Here we collect 10 point defects in crystals that contain potassium and list their outward shift of the neighbours, maximum shift of a host atom and defect formation energy. All values were calculated with r2SCAN, using the unnamed plane-wave code.

```
crystal	crystal structure	defect	mean outward shift of neighbours (Å)	max. shift of a host atom (Å)	defect formation energy (eV)
KHg2	Imma	Hg vacancy, cell of 23 atoms	0.0	0.10	0.0
K3TaO8	I-42m	K vacancy (4-fold site), cell of 23 atoms	0.0	0.10	4.6
KNi2Se2	I4/mmm	K vacancy, cell of 24 atoms	0.0	0.13	1.9
K2NbSbO6	Pmm2	Sb vacancy, cell of 39 atoms	0.1	0.17	12.5
CsKTl2O2	P-1	K vacancy, cell of 35 atoms	0.3	0.29	2.5
K2GeAs2	Ibam	K vacancy, cell of 29 atoms	0.0	0.33	2.2
K6Si2O7	P2_1/c	K vacancy (site 1 of 3), cell of 29 atoms	0.1	0.40	3.9
K2BrClO6	R3m	K vacancy (site 1 of 2), cell of 69 atoms	0.3	0.49	5.6
K3NbO8	I-42m	O vacancy (3-fold site), cell of 23 atoms	-0.8	0.81	-0.1
KLiTa2O6	R3	O vacancy (4-fold site), cell of 29 atoms	0.1	0.88	6.5
```

- Of all the crystals listed, the Sb vacancy in K2NbSbO6 has the highest defect formation energy (12.5 eV) and the O vacancy in K3NbO8 the lowest (−0.1 eV).
- On the whole, outward shift of the neighbours and defect formation energy move in the same direction here. Crystals with a larger outward shift of the neighbours mostly show a higher defect formation energy.
- The K vacancy in CsKTl2O2 and the Sb vacancy in K2NbSbO6 run against this: the K vacancy in CsKTl2O2 has the larger outward shift of the neighbours (0.3 Å against 0.1 Å), yet its defect formation energy is lower (2.5 eV against 12.5 eV).

Each defect is taken as neutral, and any atom added or removed is exchanged with the pure element.